This table reports calculated density of states near the Fermi level, work function, surface energy and mean nearest-neighbour distance for 7 films that contain nitrogen. The calculations used PBEsol in VASP 6.6.1.

| crystal | crystal structure | film | DOS within 0.2 eV of the Fermi level (states/eV per atom) | work function (eV) | surface energy (J/m²) | mean nearest-neighbour distance (Å) |
|---|---|---|---|---|---|---|
| VN(11-20) | WC type | 9.5 Å | 0.53 | 4.1 | 3.66 | 1.9877 |
| TaVN(100) | P4/nmm | 4.6 Å | 0.83 | 4.0 | 3.20 | 2.0032 |
| Ti8CN3(100) | Cmmm | 10.4 Å | 0.86 | 3.5 | 2.63 | 2.0389 |
| Ru2N(11-20) | R-3m | 6.8 Å | 1.11 | 4.7 | 2.17 | 2.0212 |
| TiWN2(10-10) | P-3m1 | 9.8 Å | 0.36 | 3.8 | 1.58 | 2.0373 |
| ZrN(001) | rock salt | 20.4 Å | 0.35 | 2.3 | 1.57 | 2.2397 |
| AlBSbN(11-20) | R3m | 5.1 Å | 0.24 | 4.4 | 0.72 | 1.7643 |

With 2.2397 Å, ZrN(001) shows the largest mean nearest-neighbour distance of the crystals listed, whereas AlBSbN(11-20) shows the smallest mean nearest-neighbour distance, 1.7643 Å. A larger mean nearest-neighbour distance generally goes with a smaller work function in this set. Ru2N(11-20) and VN(11-20) depart from this tendency. Ru2N(11-20) has the larger mean nearest-neighbour distance (2.0212 Å against 1.9877 Å), yet its work function (4.7 eV) is larger than that of VN(11-20) (4.1 eV). Ti8CN3(100) (2.0389 Å) and Ru2N(11-20) (2.0212 Å) are nearly matched in mean nearest-neighbour distance. Their work function, by contrast, is 3.5 eV and 4.7 eV, respectively.